### Crystals that contain aluminium and their calculated minimum direct gaps

The following table gives calculated values of minimum direct gaps for 7 crystals that contain aluminium. The calculations were carried out in SIESTA at the PBE+SOC level. Before these calculations, the crystal structures had been relaxed with PBEsol. The mean atomic mass listed for each crystal follows from its formula alone and does not come from the calculations.

| crystal | structure | mean atomic mass (u) | minimum direct gap (eV) |
|---|---|---|---|
| Al2GaIn2N5 | R3m | 42.3 | 0.87 |
| InAlN2 | R3m | 42.5 | 1.01 |
| AlGa2As2P | P3m1 | 57.9 | 1.05 |
| YScAlN3 | Imm2 | 33.8 | 1.07 |
| ScAl2In2N5 | R3m | 39.9 | 1.31 |
| AlBPN | R3m | 20.7 | 1.75 |
| Al4SeS3 | Pm | 35.4 | 1.94 |

- As a rule, though not without exceptions, the crystals with a larger minimum direct gap are those with a lower mean atomic mass.
- Not all crystals follow the trend, as AlGa2As2P and Al2GaIn2N5 show. The minimum direct gap is larger for AlGa2As2P (1.05 eV versus 0.87 eV), but the mean atomic mass of AlGa2As2P, 57.9 u, is higher than that of Al2GaIn2N5, 42.3 u.
- With minimum direct gap values of 1.05 eV and 1.07 eV, AlGa2As2P and YScAlN3 are nearly equal in this respect, while their mean atomic mass values, 57.9 u and 33.8 u, are clearly apart.
- The calculated minimum direct gap reaches its largest value for Al4SeS3, namely 1.94 eV, and its smallest for Al2GaIn2N5, namely 0.87 eV.